# The ionisation energy, band gap, electron affinity and surface energy of films with (11-20) faces

The table lists the ionisation energy, band gap, electron affinity and surface energy of 7 films with (11-20) faces, calculated with PBE in Quantum ESPRESSO.

```
crystal	crystal structure	film	ionisation energy (eV)	band gap (eV)	electron affinity (eV)	surface energy (J/m²)
ZrSiC2(11-20)	R3m	9.9 Å	3.6	0.747	2.86	1.2
Sc2SeC(11-20)	R3m	5.7 Å	3.6	0.719	2.93	0.8
HfTiSi2C4(11-20)	P3m1	8.1 Å	4.0	0.967	3.05	1.5
AlAs(11-20)	wurtzite	4.0 Å	5.7	2.010	3.70	0.6
Zn3Cd2SeS4(11-20)	R3m	6.0 Å	6.0	2.072	3.97	0.3
Al4InSb5(11-20)	R3m	8.9 Å	4.8	0.802	4.01	0.5
Li2TaSbO6(11-20)	R-3	5.2 Å	6.6	2.537	4.09	0.9
```

- With 2.537 eV, Li2TaSbO6(11-20) shows the largest band gap. Sc2SeC(11-20) shows the smallest, with 0.719 eV.
- Crystals with a larger band gap tend to have a higher ionisation energy as well.
- Compared with Al4InSb5(11-20), HfTiSi2C4(11-20) has a larger band gap, 0.967 eV against 0.802 eV, and nevertheless a lower ionisation energy, 4.0 eV against 4.8 eV.
- A mean band gap of 0.811 eV is found for the 3 crystals that contain carbon, against 1.855 eV for all others.